## Crystals that contain palladium: bulk modulus, transverse speed of sound and Poisson's ratio

The table lists the bulk modulus, transverse speed of sound and Poisson's ratio of 10 crystals that contain palladium, calculated with PBEsol in the unnamed code.

| crystal | bulk modulus (GPa) | transverse speed of sound (km/s) | Poisson's ratio |
|---|---|---|---|
| NiPdSi2 (Pmm2) | 178.79 | 2.6 | 0.3771 |
| Pd3PtSe8 (R-3) | 95.04 | 1.8 | 0.3750 |
| InPd6Sn (Fm-3m) | 176.41 | 2.1 | 0.3629 |
| Ni5Cu4Pd3Sn4 (Pmmm) | 167.53 | 2.3 | 0.3609 |
| Cu3Pd3Sn2 (P-6m2) | 151.76 | 2.1 | 0.3591 |
| NiPd (P4/mmm) | 210.21 | 2.8 | 0.3260 |
| Ti2Pd3MoGe3 (Amm2) | 182.71 | 2.9 | 0.3144 |
| Ni7Pd (Fm-3m) | 221.58 | 3.2 | 0.3030 |
| PdIrGe2 (Pmc2_1) | 169.38 | 2.6 | 0.3007 |
| TiPdSi (P-62m) | 181.67 | 3.6 | 0.2907 |

The highest Poisson's ratio in the table belongs to NiPdSi2, at 0.3771, and the lowest to TiPdSi, at 0.2907. The Poisson's ratio and the transverse speed of sound tend to move in opposite directions: a higher Poisson's ratio usually goes with a lower transverse speed of sound. Compare NiPdSi2 and Cu3Pd3Sn2: the Poisson's ratio is 0.3771 for NiPdSi2 and 0.3591 for Cu3Pd3Sn2, while the transverse speed of sound is 2.6 km/s and 2.1 km/s. So the crystal with the higher Poisson's ratio here has the higher transverse speed of sound. The Poisson's ratio hardly differs between NiPdSi2 (0.3771) and Pd3PtSe8 (0.3750), while the transverse speed of sound does: 2.6 km/s against 1.8 km/s.